This table holds calculated values of elastic constant C44, Young's modulus and minimum direct gap for 17 crystals of space group P31m. The calculations used PBEsol and were run in the unnamed code.

| crystal | C44 (GPa) | Young's modulus (GPa) | minimum direct gap (eV) |
|---|---|---|---|
| Al5GaN6 | 105.9 | 293 | 3.7 |
| Al6PN5 | 86.9 | 242 | 3.1 |
| Rb3As5O9 | 0.9 | 11 | 3.1 |
| Be5CdTe6 | 27.4 | 83 | 2.3 |
| Al5InP6 | 34.0 | 107 | 2.1 |
| Sc6AsN5 | 61.7 | 94 | 1.7 |
| Mg3Zn2CdSe6 | 14.8 | 48 | 1.5 |
| Ga6PN5 | 76.7 | 229 | 1.3 |
| MgCd5SeS5 | 14.8 | 46 | 1.3 |
| AlGa3In2N6 | 73.7 | 219 | 1.2 |
| ZnCd5SeS5 | 16.3 | 51 | 1.0 |
| Cd5HgSeS5 | 14.3 | 46 | 0.7 |
| ScIn5N6 | 47.2 | 135 | 0.7 |
| Zn6Te3SeS2 | 21.6 | 69 | 0.3 |
| Si2GeSn | 35.0 | 112 | 0.3 |
| MgZn2Cd3O6 | 20.6 | 72 | 0.3 |
| AlIn5N6 | 55.1 | 163 | 0.3 |

In these data, the minimum direct gap does not follow the elastic constant C44 in any clear way.